This table gives the mean nearest-neighbour distance and density of 10 crystals of space group R-3m that contain iodine. The figures were calculated, using PBE within VASP 6.6.1.

```
crystal     mean nearest-neighbour distance (Å)  density (g/cm³)
Cs4HfSnI12                               3.1875              4.5
Ag2IF                                    2.7247              7.3
CaHgI2F2                                 2.3518              4.0
BaPbI2F2                                 3.0131              5.2
Li2ICl                                   2.7588              3.3
Cs2Rb2PI                                 3.5621              2.9
Cs4TiSnI12                               3.1473              4.3
Ag2ICl                                   2.9170              6.1
CaZnI2F2                                 2.2622              3.2
CaCdI2F2                                 2.3687              3.4
```

The highest density in the table belongs to Ag2IF, at 7.3 g/cm³, and the lowest to Cs2Rb2PI, at 2.9 g/cm³. We find no clear pattern linking the mean nearest-neighbour distance to the density in this set. The mean density is 3.5 g/cm³ among the 3 crystals that contain calcium and 4.8 g/cm³ among those that do not. Volumes calculated with PBE are usually a little larger than measured, so the densities are a little too low.